# Survey of elastic constant C33 and volume per atom in crystals that contain tellurium

The table lists the elastic constant C33 and volume per atom of 7 crystals that contain tellurium, calculated with PBEsol in VASP.

| crystal | structure | C33 (GPa) | volume per atom (Å³) |
|---|---|---|---|
| GaInCdTe4 | I-4 | 43 | 32.64 |
| AlCd2CuTe4 | I-42m | 65 | 30.39 |
| HgCdTe2 | P3m1 | 71 | 34.48 |
| SnPbTeSe | R3m | 72 | 29.72 |
| ZnHgTeS | R3m | 97 | 26.52 |
| TiPbTeO2 | P4mm | 107 | 19.13 |
| AuIrTe2 | R-3m | 250 | 26.74 |

A higher elastic constant C33 generally goes with a smaller volume per atom. The trend does not hold for HgCdTe2 against GaInCdTe4. Although HgCdTe2 has a higher elastic constant C33, 71 GPa compared with 43 GPa, its volume per atom of 34.48 Å³ is larger than the 32.64 Å³ of GaInCdTe4. The volume per atom ranges from 19.13 Å³ for TiPbTeO2 to 34.48 Å³ for HgCdTe2. Dividing the table by whether the crystals contain cadmium gives 3 crystals with a mean volume per atom of 32.50 Å³ and a remainder with a mean of 25.53 Å³.